## Films that contain niobium compared by work function and surface energy

Below are PBEsol values of work function and surface energy for 14 films that contain niobium, obtained with GPAW.

| crystal | crystal structure | film | work function (eV) | surface energy (J/m²) |
|---|---|---|---|---|
| TiTaNbC3(010) | Imm2 | 4.4 Å | 3.55 | 2.025 |
| Ta2NbC3(001) | Immm | 9.4 Å | 4.12 | 3.677 |
| NbSiAs(100) | P4/nmm | 5.2 Å | 4.60 | 2.188 |
| NbWGe4(110) | C2/m | 9.3 Å | 4.84 | 1.877 |
| NbNi3(100) | I4/mmm | 7.2 Å | 4.63 | 2.917 |
| TiNbO4(100) | Cmmm | 13.2 Å | 4.81 | 0.745 |
| HfTaNbC3(010) | Imm2 | 6.7 Å | 3.38 | 1.765 |
| TaNb2C3(010) | Immm | 6.7 Å | 3.56 | 1.763 |
| NbAs(110) | I4_1md | 8.5 Å | 4.09 | 2.153 |
| TaNbCN(11-20) | R3m | 6.3 Å | 3.95 | 3.051 |
| Ta2NbV2C5(001) | Immm | 7.7 Å | 4.24 | 3.795 |
| Nb2AlC(10-10) | P6_3/mmc | 10.7 Å | 4.09 | 3.124 |
| TaNb4N5(001) | I4/m | 8.7 Å | 3.11 | 1.424 |
| NbP(110) | I4_1md | 3.5 Å | 4.34 | 2.415 |

Among these crystals, Ta2NbV2C5(001) shows the highest surface energy and TiNbO4(100) the lowest, with 3.795 J/m² and 0.745 J/m². The surface energy appears unrelated to the work function within this set. The 7 crystals that contain carbon have a mean surface energy of 2.743 J/m², against 1.960 J/m² for the rest. Ta2NbC3(001) and NbAs(110) have nearly the same work function (4.12 eV and 4.09 eV) but clearly different surface energies (3.677 J/m² and 2.153 J/m²).